# Distance to the site's neighbours and change in volume per atom of point defects in crystals that contain tellurium

The table below lists the distance to the site's neighbours and change in volume per atom of 11 point defects in crystals that contain tellurium, calculated with r2SCAN in the unnamed code.

```
crystal,crystal structure,defect,mean distance to neighbours (Å),change in volume (%)
MgTe,R3m,"P-doped, cell of 24 atoms",2.54,-2.412
Cd3TeSe2,P3m1,25% P,2.58,-2.350
CdHgTeSe,R3m,"As-doped, cell of 28 atoms",2.58,-0.669
In3CuP2Te2,P-4m2,"Ge-doped, cell of 32 atoms",2.58,0.657
Ga4SnSb2Te,I-42m,"Al-doped, cell of 32 atoms",2.68,0.136
MgHgTe2,I-42d,25% Ag,2.76,-1.009
PbTe,rock salt,3.7% Re,2.79,-1.585
Ag2SiTe3,Cmc2_1,"Hg-doped, cell of 36 atoms",2.87,1.129
AlAgTe2,I-42d,10% Sn,2.92,1.713
Hg4TeS3,P-43m,"I-doped, cell of 32 atoms",3.05,1.334
CdHg2Te2Se,P3m1,"Br-doped, cell of 24 atoms",3.06,2.862
```

At the top of the range for distance to the site's neighbours is Br-doped CdHg2Te2Se, with 3.06 Å. At the bottom is P-doped MgTe, with 2.54 Å. On the whole, the change in volume per atom is larger where the distance to the site's neighbours is larger. The trend does not hold everywhere. Compare PbTe with 3.7% Re and Ge-doped In3CuP2Te2, with a distance to the site's neighbours of 2.79 Å and 2.58 Å respectively. Although PbTe with 3.7% Re has the larger distance to the site's neighbours, its change in volume per atom of -1.585 % is smaller than the 0.657 % found for Ge-doped In3CuP2Te2.